## The minimum direct gaps of crystals that contain gallium from calculation

The 12 crystals that contain gallium in the table were treated with rVV10 in VASP, and their minimum direct gaps are given as calculated. Before these calculations, the geometries were relaxed with PBEsol. The mean atomic mass is not a calculated result but follows directly from the chemical formula.

```
crystal,structure,minimum direct gap (eV),mean atomic mass (u)
Al4GaSb5,R3m,0.6,79
AlGaIn2As4,I-4,0.3,78
Sc2GaInSe6,R3,0.4,75
Ga3AsP2,Imm2,1.2,58
AlGaIn2P4,I-4,1.4,56
YGa2InN4,I-4m2,0.2,50
Ga2InN3,Imm2,0.6,49
AlGaIn2N4,I-4,0.9,48
ScGa2N3,Imm2,2.6,38
Ga2O3,R-3c,2.9,37
AlGa2N3,Imm2,2.4,35
Al4GaP5,R3m,2.1,33
```

The minimum direct gap ranges from 0.2 eV for YGa2InN4 to 2.9 eV for Ga2O3. Ordered by minimum direct gap, the crystals fall roughly into the reverse order of mean atomic mass. Al4GaSb5 is an exception: its minimum direct gap is larger than that of YGa2InN4 (0.6 eV against 0.2 eV), yet its mean atomic mass is higher (79 u against 50 u). A further exception is Ga3AsP2, which has a larger minimum direct gap than Ga2InN3 (1.2 eV against 0.6 eV) but a higher mean atomic mass (58 u against 49 u). Splitting the table into the 6 crystals that contain indium and the rest gives a mean minimum direct gap of 0.6 eV for the first group and 2.0 eV for the second. Along the series AlGaIn2N4 0.9 eV, AlGaIn2P4 1.4 eV, AlGaIn2As4 0.3 eV, only one element changes, moving down a group, but the minimum direct gap does not change in one direction.